### Results for Poisson's ratio, Young's modulus, band gap and effective hole mass of crystals that contain hydrogen

The following table gives the calculated Poisson's ratio, Young's modulus, band gap and effective hole mass of 10 crystals that contain hydrogen. The calculations were carried out with PBEsol in VASP.

| crystal | structure | Poisson's ratio | Young's modulus (GPa) | band gap (eV) | hole mass (mₑ) |
|---|---|---|---|---|---|
| CsK3H4 | Pm-3m | 0.2099 | 22.89 | 2.3 | 0.78 |
| Li8PH2N | I-4 | 0.3981 | 22.34 | 1.4 | 1.67 |
| AlGaH6 | Imma | 0.1511 | 68.98 | 1.0 | 0.51 |
| Rb3KH4 | Pm-3m | 0.2060 | 22.95 | 2.4 | 0.78 |
| Sr4H4BrCl3 | I4mm | 0.2563 | 61.55 | 3.7 | 0.86 |
| KMgHBr2 | Pmmm | 0.2529 | 43.76 | 3.9 | 1.48 |
| K4H3I | Pm-3m | 0.2440 | 20.14 | 2.9 | 3.94 |
| KH | rock salt | 0.1994 | 26.79 | 3.2 | 1.09 |
| Mg3BiH3 | Pm-3m | 0.2394 | 58.18 | 1.0 | 0.54 |
| LiAgH2 | R-3m | 0.2899 | 50.63 | 0.5 | 0.12 |

Crystals with a higher Young's modulus tend to have a smaller effective hole mass. Comparison of KMgHBr2 with CsK3H4 shows a departure from this pattern. The Young's modulus of KMgHBr2 is higher (43.76 GPa compared with 22.89 GPa), whereas its effective hole mass is larger (1.48 mₑ compared with 0.78 mₑ). The values of the Young's modulus extend from 20.14 GPa, obtained for K4H3I, up to 68.98 GPa, obtained for AlGaH6. The mean Young's modulus is 27.31 GPa among the 5 crystals that contain potassium and 52.34 GPa among the remaining ones.

It is known that PBEsol usually gives band gaps smaller than those found by measurement.